### Crystals that contain hafnium compared by bulk modulus and longitudinal speed of sound

PET-OMAD-S calculations in UPET gave the bulk modulus and longitudinal speed of sound listed here for 7 crystals that contain hafnium.

```
crystal,structure,bulk modulus (GPa),longitudinal speed of sound (km/s)
Hf3WSi5Ge3,P2,144.6,5.381
HfSiC2,P-4m2,175.2,5.806
HfNb2Mo3N6,P-6m2,305.7,7.106
HfSi2,Cmcm,132.6,5.569
Zr5HfAl2N2,Amm2,126.0,5.700
HfSiC2,P3m1,168.9,5.693
Hf3TaB8,P6/mmm,230.7,6.580
```

The bulk modulus mostly rises with the longitudinal speed of sound: a higher longitudinal speed of sound tends to come with a higher bulk modulus. Compare Zr5HfAl2N2 and Hf3WSi5Ge3: the longitudinal speed of sound is 5.700 km/s against 5.381 km/s, so higher for Zr5HfAl2N2, but the bulk modulus of Zr5HfAl2N2, 126.0 GPa, is lower than the 144.6 GPa of Hf3WSi5Ge3. The 4 crystals that contain silicon have a mean bulk modulus of 155.3 GPa, the others one of 220.8 GPa.